For 8 crystals that contain selenium, the formation energy and density of states near the Fermi level given below were calculated at the PBE level using GPAW. The mean atomic mass is not a calculated result but follows directly from the chemical formula.

```
crystal     structure  formation energy (eV/atom)  mean atomic mass (u)  DOS within 0.2 eV of the Fermi level (states/eV per atom)
Sn2Te2SeS          Pm                     -0.1739                100.61                                                        0.3
Cd2BiAsSe6       P31m                     -0.1823                 98.25                                                        0.7
PdTeSe           C2/m                     -0.3074                104.33                                                        0.5
Ta2Se5           Cmmm                     -0.3884                108.11                                                        0.6
InCuSe2           R3m                     -0.3972                 84.08                                                        0.2
Zn2SeS           R-3m                     -0.4442                 60.45                                                        0.2
YVSe2O2         P-4m2                     -1.2873                 54.96                                                        1.0
CaCuSeO          Cmcm                     -1.3013                 49.65                                                        0.4
```

Among the crystals listed, Sn2Te2SeS has the highest formation energy (-0.1739 eV/atom) and CaCuSeO the lowest (-1.3013 eV/atom). In general, the formation energy is higher where the mean atomic mass is higher, although the trend is not strict. Ta2Se5 and Sn2Te2SeS run against this tendency. The mean atomic mass of Ta2Se5 is higher (108.11 u against 100.61 u), yet its formation energy is lower (-0.3884 eV/atom against -0.1739 eV/atom).